For 6 crystals that contain mercury I ran HISS calculations in the unnamed code to get the mean nearest-neighbour distance and effective hole mass. The values are in the table.

```
crystal       structure  mean nearest-neighbour distance (Å)  hole mass (mₑ)
MgHg4Se5          I-4m2                               2.6300           0.173
Ag2HgSnTe3S          Cc                               2.6035           0.271
MgHg4S5           I-4m2                               2.5163           0.324
Cu2HgSiSe4        I-42m                               2.3671           0.314
Cu2HgSiSe2S2       Fmm2                               2.2730           0.473
Cu2HgSiS4         I-42m                               2.2309           0.529
```

I get the smallest effective hole mass for MgHg4Se5 (0.173 mₑ) and the largest effective hole mass for Cu2HgSiS4 (0.529 mₑ). Where the effective hole mass is larger, the mean nearest-neighbour distance is usually smaller. The rule is not strict. I note MgHg4S5 as an exception. Against Cu2HgSiSe4, it has the larger effective hole mass (0.324 mₑ against 0.314 mₑ), while its mean nearest-neighbour distance is larger (2.5163 Å against 2.3671 Å). Mean effective hole mass: 0.439 mₑ over the 3 crystals that contain silicon, 0.256 mₑ over all others.